### Calculated density of states near the Fermi level and mean nearest-neighbour distance for crystals of two elements

The table lists density of states near the Fermi level and mean nearest-neighbour distance for 14 crystals of two elements, calculated with MS-PBEl in VASP. The mean atomic mass is not a calculated result. It follows from the formula.

```
crystal   structure  DOS within 0.2 eV of the Fermi level (states/eV per atom)  mean nearest-neighbour distance (Å)  mean atomic mass (u)
MoO2       P4_2/mnm                                                       0.20                                2.009                  42.6
Au5Sn           R32                                                       0.26                                2.898                 183.9
AlCu4          I4/m                                                       0.29                                2.559                  56.2
TaC       rock salt                                                       0.30                                2.229                  96.5
ZnSe      rock salt                                                       0.33                                2.671                  72.2
ZrTe           Pnma                                                       0.40                                2.875                 109.4
TiN       rock salt                                                       0.41                                2.125                  30.9
Ni3Si    Cu3Au type                                                       0.55                                2.448                  51.0
NbMo5        P4/mmm                                                       0.55                                2.735                  95.4
PtMo           Pmma                                                       0.66                                2.717                 145.5
NbS       rock salt                                                       0.90                                2.516                  62.5
IrRu          P-3m1                                                       0.93                                2.651                 146.6
Mn2P         I4/mcm                                                       1.00                                2.260                  46.9
PdRu          P-3m1                                                       1.28                                2.657                 103.7
```

No clear relation between mean atomic mass and density of states near the Fermi level appears in this table. Of all entries, PdRu reaches the highest density of states near the Fermi level (1.28 states/eV per atom), while MoO2 has the lowest (0.20 states/eV per atom).